**Crystals that contain niobium: volume per atom and formation energy**

The following table brings together 6 crystals that contain niobium, with volume per atom and formation energy for each, as calculated with PBEsol in the program VASP 6.6.1.

```
crystal	structure	volume per atom (Å³)	formation energy (eV/atom)
Nb15Ga	Pm-3m	17.319	-0.0387
Zr2TaNbN4	Pmm2	11.064	-1.6224
Ta2NbVC4	Pmm2	10.511	-0.5929
Nb3Pt4WSi4	Pm	14.837	-0.7383
TaNbN2	P321	11.237	-1.3700
Nb15Al	Pm-3m	17.369	-0.0362
```

Zr2TaNbN4 has the lowest formation energy in the table (-1.6224 eV/atom), and Nb15Al the highest (-0.0362 eV/atom). There is a general trend linking the two properties. Crystals whose volume per atom is larger mostly have a formation energy that is higher too.

The comparison between TaNbN2 and Ta2NbVC4 breaks the pattern. The volume per atom is 11.237 Å³ for TaNbN2 and 10.511 Å³ for Ta2NbVC4, but the formation energy of TaNbN2, -1.3700 eV/atom, is lower than the -0.5929 eV/atom found for Ta2NbVC4. A mean formation energy of -1.1951 eV/atom for the 3 crystals that contain tantalum stands against -0.2711 eV/atom for all the others.